## Calculated formation energy and mean nearest-neighbour distance of crystals that contain titanium

The table lists the formation energy and mean nearest-neighbour distance of 7 crystals that contain titanium, calculated with r2SCAN in VASP 6.6.1.

```
crystal,structure,formation energy (eV/atom),mean nearest-neighbour distance (Å)
TiMo3,Fm-3m,-0.11,2.73
TiWSi4,Cmme,-0.34,2.62
Ti8Al4CN3,P-3m1,-1.18,2.27
ZrHf2TiC2N2,P4/mmm,-1.58,2.20
BaSr2Ti3O9,Cmmm,-3.48,2.12
TiCrC2,R-3m,-0.40,2.08
Ti2SiPbO6,P4mm,-2.49,1.91
```

TiMo3 has the largest mean nearest-neighbour distance in the table (2.73 Å), Ti2SiPbO6 the smallest mean nearest-neighbour distance (1.91 Å). Mean nearest-neighbour distance and formation energy tend to rise together: a larger mean nearest-neighbour distance mostly means a higher formation energy. ZrHf2TiC2N2 is an exception: its mean nearest-neighbour distance is larger than that of TiCrC2 (2.20 Å against 2.08 Å), yet its formation energy is lower (-1.58 eV/atom against -0.40 eV/atom).